**Distance to the site's neighbours and maximum gap near the Fermi level of point defects in crystals that contain arsenic**

Calculated values of distance to the site's neighbours and maximum gap near the Fermi level are given for 10 point defects in crystals that contain arsenic. All calculations were carried out in GPAW at the PBE level.

| crystal | crystal structure | defect | mean distance to neighbours (Å) | max. gap near the Fermi level (eV) |
|---|---|---|---|---|
| Al8As5P3 | Cm | Se-doped, cell of 32 atoms | 2.5570 | 1.2 |
| AlInAsP | P3m1 | Ge-doped, cell of 36 atoms | 2.5139 | 0.6 |
| Al2Ga3As5 | Imm2 | Si-doped, cell of 30 atoms | 2.4412 | 0.6 |
| K2AgAs | Cmcm | Cs-doped, cell of 32 atoms | 3.8229 | 1.1 |
| Al5GaAs6 | P3m1 | Zn-doped, cell of 36 atoms | 2.4784 | 0.9 |
| KAs4ClO6 | P6/mmm | Bi-doped, cell of 36 atoms | 2.1761 | 2.9 |
| B6As | R-3m | 4.17% C | 1.7931 | 2.5 |
| Ba4MgZnAs4 | I222 | 25% Cs | 3.5810 | 1.1 |
| Al4Ga3As7 | R3m | Sn-doped, cell of 42 atoms | 2.6698 | 0.6 |
| Al4AsP3 | P-4m2 | 25% Ge, +1.5% biaxial strain in the (001) plane | 2.4556 | 0.9 |

The average maximum gap near the Fermi level differs between the 6 crystals that contain aluminium (0.8 eV) and the rest of the table (1.9 eV). The maximum gap near the Fermi level and the distance to the site's neighbours appear to be unrelated for the crystals listed here.